Computed maximum atomic spin moments of crystals of four elements

Collected below are the maximum atomic spin moments of 13 crystals of four elements, obtained from LDA calculations carried out with SIESTA 5.4.2. For the structures themselves, a prior relaxation with rev-vdW-DF2 was used. As for the mean atomic mass, it follows from the formula alone and is not a product of the calculations. Some of the crystals considered here exist only on paper. The calculations say nothing about whether each can be made.

```
crystal      structure  mean atomic mass (u)  max. spin moment of an atom (μB)
MnBeSbCl            Cm                    55                               4.2
Re4Te2Se3S3       P3m1                   111                               0.1
TaRuPb2O6         Pmm2                    79                               0.6
VMo3SeS7          P3m1                    54                               0.0
VMoSe2S2          P3m1                    61                               0.7
MnBi2P2I2         R-3m                   113                               4.1
CrFeBr3Cl3          R3                    57                               3.7
VMoTe2Se2         P3m1                    93                               0.8
VWSe2S2           P3m1                    76                               0.2
NbReMo2S8         P3m1                    61                               0.1
Zn3CrTl2Se4      P-4m2                    97                               3.9
CrTl2Ni3Se4      P-4m2                    95                               2.8
CoIrSb2O6         P4mm                    59                               2.1
```

No crystal in the table exceeds MnBeSbCl in maximum atomic spin moment (4.2 μB), and none falls below VMo3SeS7 (0.0 μB). The maximum atomic spin moment gives little indication of the mean atomic mass here. Averaged over the 5 crystals that contain sulfur, the maximum atomic spin moment is 0.2 μB, whereas the others average 2.8 μB.